## Densities of states near the Fermi level of crystals of space group Pmn2_1

The table below lists the densities of states near the Fermi level of 9 crystals of space group Pmn2_1, which we calculate with RPBE in GPAW. A relaxation with PBEsol provides the crystal structures for these calculations. The mean atomic mass needs no calculation, since the formula fixes it.

```
crystal  DOS within 0.2 eV of the Fermi level (states/eV per atom)  mean atomic mass (u)
GaPt2Sb                                                       0.25                 145.4
Pt2SiGe                                                       0.23                 122.7
HgSnB2C                                                       0.25                  70.6
CoPtB2                                                        0.40                  68.9
HgGeB2C                                                       0.23                  61.4
NiPdSi2                                                       0.25                  55.3
CoNiB2                                                        0.45                  34.8
FeCoB2                                                        0.60                  34.1
CrCoB2                                                        0.85                  33.1
```

As a rule, where the mean atomic mass is higher, the density of states near the Fermi level is lower. Compare GaPt2Sb with HgGeB2C: GaPt2Sb has the higher mean atomic mass, 145.4 u against 61.4 u, while its density of states near the Fermi level of 0.25 states/eV per atom is higher than the 0.23 states/eV per atom of HgGeB2C. A mean density of states near the Fermi level of 0.57 states/eV per atom holds for the 4 crystals that contain cobalt, against 0.24 states/eV per atom for the remaining ones.